## Computed substitution energy and distance to the site's neighbours in hafnium-doped crystals

For 10 hafnium-doped crystals, the substitution energy and distance to the site's neighbours were calculated with r2SCAN+D3(BJ), using the unnamed code. The values are collected below.

| crystal | crystal structure | defect | substitution energy (eV) | mean distance to neighbours (Å) |
|---|---|---|---|---|
| TiS2 | CdI2 type | Hf-doped, cell of 27 atoms | -0.72 | 2.5044 |
| MoSe2 | P6_3/mmc | Hf-doped, cell of 24 atoms | -0.59 | 2.6015 |
| Ba3Nb2O8 | R-3m | Hf-doped, cell of 26 atoms | 2.09 | 1.9326 |
| ZnS | wurtzite | Hf-doped, cell of 36 atoms | 1.73 | 2.4701 |
| CaTa4O11 | P6_322 | Hf-doped, cell of 32 atoms | 1.10 | 2.0671 |
| SnS2 | R-3m | Hf-doped, cell of 36 atoms | -3.30 | 2.5633 |
| YCuO2 | R-3m | Hf-doped, cell of 28 atoms | 2.03 | 2.1062 |
| TiNb2PtS8 | P3m1 | Hf-doped, cell of 48 atoms | -1.59 | 2.5154 |
| Cu2ZnSnSe4 | I-42m | Hf-doped, cell of 40 atoms | -2.17 | 2.5269 |
| Ta2Si | I4/mcm | Hf-doped, cell of 24 atoms | -0.18 | 3.0209 |

The distance to the site's neighbours ranges from 1.9326 Å for Hf-doped Ba3Nb2O8 up to 3.0209 Å for Hf-doped Ta2Si. As a tendency, the crystals with the higher substitution energies are those with the smaller distances to the site's neighbours, with some exceptions. One case against the tendency: Hf-doped Ta2Si has a substitution energy of -0.18 eV and Hf-doped TiNb2PtS8 one of -1.59 eV, but the distance to the site's neighbours of Hf-doped Ta2Si (3.0209 Å) is larger than that of Hf-doped TiNb2PtS8 (2.5154 Å). A further case is Hf-doped MoSe2 compared with Hf-doped Cu2ZnSnSe4. Although Hf-doped MoSe2 has the higher substitution energy of the two, at -0.59 eV against -2.17 eV, it shows the larger distance to the site's neighbours, 2.6015 Å against 2.5269 Å. Taking only the 3 crystals that contain oxygen, the mean distance to the site's neighbours comes to 2.0353 Å, against 2.6004 Å for the remaining ones. For these energies, the defects are taken as neutral and the atoms are exchanged with the pure elements.